Calculated band gaps of crystals that contain germanium

We calculated the band gaps of 10 crystals that contain germanium with HSE06@PBE, using GPAW. The values are collected below. Structure relaxation was done earlier, with rev-vdW-DF2. Only the mean atomic mass is not a calculated value. It is derived from the formula. Calculations of this kind do not show whether all of these crystals can be made. Some exist only on paper.

```
crystal	band gap (eV)	mean atomic mass (u)
Ge3SO6 (Cmcm)	3.9	34.59
GeSnO2 (Aem2)	2.3	55.83
GeSe2 (Fdd2)	2.2	76.86
GeSe2 (I-42d)	2.0	76.86
Zn2Ge3Pb3O8 (P4mm)	1.8	68.64
Zn7GeO8 (Cm)	1.3	41.14
ZnGeSeS (P-6m2)	1.2	62.26
GeSnBi4S8 (C2/m)	1.0	91.70
Ge4Sn4Te2Se5S (Pm)	0.8	90.47
Ge3PbTeSe2S (Pm)	0.3	92.84
```

Sorting by band gap roughly reverses the order by mean atomic mass: a larger band gap mostly goes with a lower mean atomic mass. GeSe2 (Fdd2) goes against this tendency. Its band gap is larger than that of Zn7GeO8 (2.2 eV against 1.3 eV), yet its mean atomic mass is higher (76.86 u against 41.14 u).

Across the table the band gap ranges from 0.3 eV for Ge3PbTeSe2S to 3.9 eV for Ge3SO6. Among the 4 crystals that contain oxygen, the band gap averages 2.3 eV. The other crystals average 1.2 eV.